**The gap between filled and empty levels and defect formation energy of point defects in crystals that contain zinc**

We calculated the gap between filled and empty levels and defect formation energy of 10 point defects in crystals that contain zinc with PBEsol, using VASP, and collect the results here.

```
crystal    crystal structure                                                                               defect  gap between filled and empty levels (eV)  defect formation energy (eV)
ZnGaTlO4                 R3m                                                         Tl vacancy, cell of 27 atoms                                       0.0                           6.2
Mg2Zn3O5                Imm2                                           Zn vacancy (site 1 of 2), cell of 29 atoms                                       0.0                           6.1
Mg4ZnCdO6                 Cm                                                    Cd interstitial, cell of 37 atoms                                       0.9                           4.0
Zn3HgS4                P-4m2  Zn vacancy (site 1 of 2), +1.2% biaxial strain in the (001) plane, cell of 31 atoms                                       0.0                           3.8
ZnSiO3                  C2/m                                                    Cu interstitial, cell of 31 atoms                                       0.0                           3.6
ZnGeP2                 I-42d                                                    Cu interstitial, cell of 33 atoms                                       0.0                           1.7
ZnCdSeS                 Pmm2         Se-on-S antisite, +0.75% biaxial strain in the (100) plane, cell of 32 atoms                                       0.8                           0.2
MgZn3O4                 Amm2                                                    Mg interstitial, cell of 33 atoms                                       1.2                           0.1
CdZnS2                  P3m1                                    Zn-on-Cd antisite (site 3 of 3), cell of 36 atoms                                       1.3                          −0.5
CaZnO2                  P3m1                                    Ca-on-Zn antisite (site 2 of 3), cell of 36 atoms                                       1.4                          −3.5
```

On the whole, a larger gap between filled and empty levels goes with a lower defect formation energy, but not in every case. One exception is the Cd interstitial in Mg4ZnCdO6, with a gap between filled and empty levels of 0.9 eV and a defect formation energy of 4.0 eV, compared with the Cu interstitial in ZnGeP2, with a gap between filled and empty levels of 0.0 eV and a defect formation energy of 1.7 eV. Its gap between filled and empty levels is larger, but its defect formation energy is higher. All defects here are neutral. Their energies refer to atoms exchanged with the pure elements.